The mean nearest-neighbour distance and density of 11 crystals that contain vanadium were computed in GPAW 26.7.0 at the PBEsol level and are listed here. The mean atomic mass is not a calculated result but follows from the formula.

```
crystal	mean nearest-neighbour distance (Å)	density (g/cm³)	mean atomic mass (u)
CaV2O6 (C2/m)	1.7746	3.0	26.4
HfV2Co2 (I4/mmm)	2.4009	9.3	79.6
V2C (CdI2 type)	2.0114	5.9	38.0
TaNb2V3C6 (P-6)	2.0383	7.4	49.3
V3Co (Pm-3n)	2.3692	7.2	52.9
ScVGaAs (Pmn2_1)	2.5600	6.2	60.1
V2O5 (I4/mmm)	1.7790	2.8	26.0
VW2Ge6 (C2/m)	2.6468	10.7	94.9
V2MnO4 (spinel)	1.9872	5.0	31.5
VSn2 (P6_422)	2.8504	8.4	96.1
VP2 (C2/m)	2.3609	4.7	37.6
```

Crystals with a higher density mostly have a higher mean atomic mass as well. The tendency fails for TaNb2V3C6 and ScVGaAs. Although TaNb2V3C6 has the higher density, 7.4 g/cm³ against 6.2 g/cm³, its mean atomic mass of 49.3 u is lower than the 60.1 u of ScVGaAs. The lower density of ScVGaAs comes from its larger volume per atom, 16.186 Å³ compared with 11.044 Å³ for TaNb2V3C6. This more than offsets its heavier atoms, because density is mass over volume per atom. Split by whether they contain oxygen, the crystals differ in mean density: 3.6 g/cm³ for those 3, 7.5 g/cm³ for the others. At 10.7 g/cm³, the density of VW2Ge6 is the highest in the set, and at 2.8 g/cm³, that of V2O5 is the lowest.